Computed minimum direct gaps for crystals of space group R-3

Using GPAW 26.7.0 at the SCAN level, I obtained the minimum direct gaps of 8 crystals of space group R-3, as listed below. The geometries come from a prior relaxation with PBEsol. I did not calculate the mean atomic mass. It is fixed by the chemical formula alone.

```
crystal    minimum direct gap (eV)  mean atomic mass (u)
La4Ti3O12                    3.440                  46.9
NaBiF6                       3.821                  43.2
Li8HfO6                      6.321                  22.0
ZnGeO3                       3.123                  37.2
NaPF6                        8.375                  21.0
Li8SnO6                      4.781                  18.0
MgGeO3                       4.712                  29.0
Li8PbO6                      3.148                  23.9
```

Crystals with a higher mean atomic mass mostly have a smaller minimum direct gap. Not every pair follows this. For La4Ti3O12 the mean atomic mass is 46.9 u and for ZnGeO3 it is 37.2 u, so La4Ti3O12 has the higher mean atomic mass, yet the minimum direct gap of La4Ti3O12, 3.440 eV, is larger than that of ZnGeO3, 3.123 eV. I find the largest minimum direct gap for NaPF6 (8.375 eV) and the smallest for ZnGeO3 (3.123 eV).